Here are the calculated density of states near the Fermi level, formation energy, band gap and mean nearest-neighbour distance of 8 crystals of four elements. Method: r2SCAN, run in VASP 6.6.1.

```
crystal              DOS within 0.2 eV of the Fermi level (states/eV per atom)  formation energy (eV/atom)  band gap (eV)  mean nearest-neighbour distance (Å)
NbW2CN2 (Pm)                                                               0.3                      -0.496            0.0                               2.0472
RbLaV2O6 (Fm-3m)                                                           0.3                      -2.847            0.0                               2.0884
HfTaSiC (R3m)                                                              0.6                      -0.582            0.0                               2.3418
Al4CoNiPt2 (Pm)                                                            0.3                      -0.789            0.0                               2.4464
Ge2SnPb5C2 (R3m)                                                           0.4                       0.845            0.0                               2.5583
CoNiAu2Sn4 (C2/m)                                                          0.5                      -0.129            0.0                               2.6054
Mg4PbBi2P2 (P4/mmm)                                                        0.6                      -0.261            0.0                               2.6991
TaNb2AlW4 (P4/mmm)                                                         0.8                       0.046            0.0                               2.7745
```

Where the formation energy is higher, the mean nearest-neighbour distance is usually larger too. Not all crystals follow this. NbW2CN2 has a higher formation energy than Al4CoNiPt2, -0.496 eV/atom against -0.789 eV/atom. Its mean nearest-neighbour distance, 2.0472 Å, is still smaller than the 2.4464 Å of Al4CoNiPt2. The highest formation energy is found for Ge2SnPb5C2 (0.845 eV/atom), the lowest formation energy for RbLaV2O6 (-2.847 eV/atom).